## Lattice parameter c and volume per atom of crystals of space group Cm

The table below lists the lattice parameter c and volume per atom of 6 crystals of space group Cm, all calculated with PBE+D3(BJ) in ABINIT 10.8.3.

| crystal | c (Å) | volume per atom (Å³) |
|---|---|---|
| In4Te2SeS | 7.1130 | 31.48 |
| Mg4I5Br3 | 6.7250 | 31.23 |
| Mg4I3Br5 | 6.6020 | 29.48 |
| Al4Te2SeS | 6.6154 | 26.68 |
| Ga4Te2SeS | 6.6806 | 26.47 |
| AlInS3 | 8.9462 | 20.72 |

Sorted from the largest volume per atom to the smallest volume per atom, the list starts with In4Te2SeS at 31.48 Å³ and ends with AlInS3 at 20.72 Å³. For this set of crystals there is no obvious connection between the lattice parameter c and the volume per atom. The series Al4Te2SeS 26.68 Å³, Ga4Te2SeS 26.47 Å³, In4Te2SeS 31.48 Å³ replaces one element by the one below it in its group, yet the volume per atom goes up at some steps and down at others.